The formation energy and volume per atom tabulated here were calculated for 12 crystals that contain zinc. The calculations used PBEsol and were run in GPAW.

| crystal | structure | formation energy (eV/atom) | volume per atom (Å³) |
|---|---|---|---|
| Sc2Zn2CdPt | Amm2 | -0.56 | 17.3 |
| MgZn2CdTe4 | P3m1 | -0.48 | 30.6 |
| TiZn2Pt | Heusler | -0.49 | 14.1 |
| Zn5HgTe6 | Cm | -0.36 | 28.7 |
| Zn2PbS3 | P-3m1 | -0.52 | 18.6 |
| ZnCd2Te3 | I-4m2 | -0.38 | 31.8 |
| Ti3TaZn2Si2 | Fmm2 | -0.39 | 14.6 |
| RbZnBr3 | P6_3/mmc | -1.35 | 29.5 |
| ZnAlGe | P4mm | 0.17 | 17.4 |
| ZnAl | CsCl type | 0.13 | 15.6 |
| HgZnTe2 | Cm | -0.28 | 30.9 |
| Ta3ZnGa | Cmmm | -0.13 | 16.2 |

The largest volume per atom in the table belongs to ZnCd2Te3 (31.8 Å³). The smallest volume per atom belongs to TiZn2Pt (14.1 Å³). The volume per atom and the formation energy do not appear to be related in any consistent way here. If the table is divided according to whether the crystals contain tellurium, the 4 that do have a mean volume per atom of 30.5 Å³ and the rest 17.9 Å³. The formation energies of Sc2Zn2CdPt and ZnAlGe, at -0.56 eV/atom and 0.17 eV/atom, are well apart, even though their volumes per atom are nearly equal at 17.3 Å³ and 17.4 Å³.